# Computed density and volume per atom of selected crystals of space group Cm

For 9 crystals of space group Cm, the density and volume per atom were calculated with the unnamed code at the r2SCAN level and are given in the table.

```
crystal         density (g/cm³)  volume per atom (Å³)
Co7PtSiGe7                9.047                13.125
Co3Ni3Sn4Te2S2            7.874                17.279
SiSnC8                    4.889                 8.250
AlBN2                     3.152                 8.665
Ga5BP6                    4.059                18.589
Si8SnC3                   3.105                16.911
Ga5InN6                   6.305                12.016
SiGe6Sn4C                 5.482                23.999
AlGa3P2N2                 4.424                15.300
```

With 9.047 g/cm³, Co7PtSiGe7 has the highest density in the table, while Si8SnC3 has the lowest, 3.105 g/cm³. A clear trend of the density with the volume per atom is not found for these crystals. Density is calculated as mean atomic mass over volume per atom. If the mass is given in u and the volume in Å³, multiplying by 1.6605 gives the density in g/cm³.